### The band gaps of crystals that contain magnesium from calculation

We calculated the band gaps of 18 crystals that contain magnesium with PBEsol in CP2K. The table collects the results. The structures had been relaxed with PBE before these calculations. Mean atomic masses are taken from the formulas, not from the calculations.

```
crystal       structure  band gap (eV)  mean atomic mass (u)
MgZn2HgTe4           Cm            0.4                   108
Mg2NiAu          P4/mmm            0.0                    76
Mg6BiSbAs2         Ama2            0.2                    63
MgCdSn2O4          P3m1            0.0                    55
MgSn2O3          P2_1/m            1.1                    52
Mg2ZnHgO4          P4mm            0.0                    47
MgZn4Cd3O8         P3m1            0.0                    47
MgMnSeO              Cm            0.0                    44
BaMg4Si3         P4/mmm            0.0                    40
MgNb2O6        P4_2/mnm            2.2                    34
MgZnGe2O6            R3            2.5                    33
MgZnO2             R-3m            2.2                    30
Mg2SiSnO6            R3            3.3                    29
Mg3P2              Ia-3            1.5                    27
MgTi2O5            Cmcm            2.8                    25
Mg2TiSiO6            R3            3.3                    22
MgSiO3              R3c            4.7                    20
SrLi8MgB4O12       P2/m            4.4                    15
```

The 13 crystals that contain oxygen have a mean band gap of 2.0 eV, the others one of 0.4 eV. The crystals with a larger band gap mostly have a lower mean atomic mass. One exception is MgZn2HgTe4, whose band gap (0.4 eV) is larger than that of Mg2ZnHgO4 (0.0 eV) while its mean atomic mass (108 u) is higher than that of Mg2ZnHgO4 (47 u). The same holds for MgSn2O3 and BaMg4Si3: although the band gap of MgSn2O3 (1.1 eV) is larger than that of BaMg4Si3 (0.0 eV), the mean atomic mass of MgSn2O3 (52 u) is higher than that of BaMg4Si3 (40 u). As is usual for PBEsol, the calculated band gaps are expected to be smaller than measured ones. These results say nothing about whether each crystal can be made, and some of them have only been proposed on paper.